## The density of states near the Fermi level and maximum atomic spin moment of point defects in crystals that contain cobalt

Below are the density of states near the Fermi level and maximum atomic spin moment of 10 point defects in crystals that contain cobalt. None of these numbers comes from experiment. They were all calculated in GPAW 26.7.0 at the r2SCAN level.

```
crystal	crystal structure	defect	DOS within 0.4 eV of the Fermi level (states/eV per atom)	max. spin moment of an atom (μB)
Al2CoRh	P4/mmm	Al-on-Rh antisite, cell of 32 atoms	0.3	0.81
CoS2	Pa-3	Co vacancy, cell of 23 atoms	0.3	0.85
BaCoO3	P6_3/mmc	Ba vacancy, cell of 29 atoms	0.3	0.98
Co3Sn2S2	R-3m	S vacancy, cell of 27 atoms	0.4	1.62
Zr4Co7Si6	Im-3m	W-doped, cell of 34 atoms	0.4	0.68
ZrGaCo2	Heusler	Pb-doped, cell of 32 atoms	0.5	0.94
Fe6CoNi2Pd	P4mm	16.7% Ga	0.6	3.11
Y2CoRu3	R-3m	25% Hf	0.9	1.57
HfCo2	cubic Laves	Co-on-Hf antisite, cell of 24 atoms	0.9	1.76
TiAlCo4	F-43m	Co-on-Al antisite, cell of 24 atoms	0.9	1.80
```

In this set, Fe6CoNi2Pd with 16.7% Ga has the largest maximum atomic spin moment: 3.11 μB. W-doped Zr4Co7Si6 lies at the other end, with 0.68 μB. A rough rule holds in this set. A higher density of states near the Fermi level tends to come with a larger maximum atomic spin moment. Treat it as a tendency only. Here is a case that breaks the rule. W-doped Zr4Co7Si6 has a density of states near the Fermi level of 0.4 states/eV per atom, the Ba vacancy in BaCoO3 one of 0.3 states/eV per atom. So the density of states near the Fermi level is higher for W-doped Zr4Co7Si6. Its maximum atomic spin moment is 0.68 μB, though, and that is smaller than 0.98 μB for the Ba vacancy in BaCoO3.